Calculated change in volume per atom and distance to the site's neighbours for 7 indium-doped crystals that contain sulfur (r2SCAN+D3(BJ)-ATM, the unnamed code).

```
crystal    crystal structure                      defect  change in volume (%)  mean distance to neighbours (Å)
SrCu2SiS4              I-42m  In-doped, cell of 32 atoms                  2.02                             2.41
ZnCu2GeS4             Pmn2_1  In-doped, cell of 32 atoms                  1.78                             2.44
ScS                rock salt  In-doped, cell of 54 atoms                  1.60                             2.73
Ag2HgSiS4              I-42m  In-doped, cell of 32 atoms                  0.89                             2.61
MgCu2SiS4             Pmn2_1  In-doped, cell of 32 atoms                  2.84                             2.44
TaMoTeS3                P3m1  In-doped, cell of 24 atoms                  2.65                             2.60
HfS2               CdI2 type  In-doped, cell of 27 atoms                 -0.92                             2.62
```

Of all entries, In-doped MgCu2SiS4 shows the largest change in volume per atom (2.84 %) and In-doped HfS2 the smallest (-0.92 %). Most crystals with a larger distance to the site's neighbours have a smaller change in volume per atom, but the trend is not strict. The trend fails for In-doped MgCu2SiS4 and In-doped SrCu2SiS4. Although the distance to the site's neighbours of In-doped MgCu2SiS4 is larger (2.44 Å, against 2.41 Å), its change in volume per atom is larger, at 2.84 % against 2.02 %. Matching distance to the site's neighbours does not mean matching change in volume per atom here. In-doped Ag2HgSiS4 (2.61 Å) has a change in volume per atom of 0.89 %, In-doped HfS2 (2.62 Å) one of -0.92 %. Split by whether they contain copper: 3 crystals do, with a mean change in volume per atom of 2.21 %, and the rest average 1.05 %.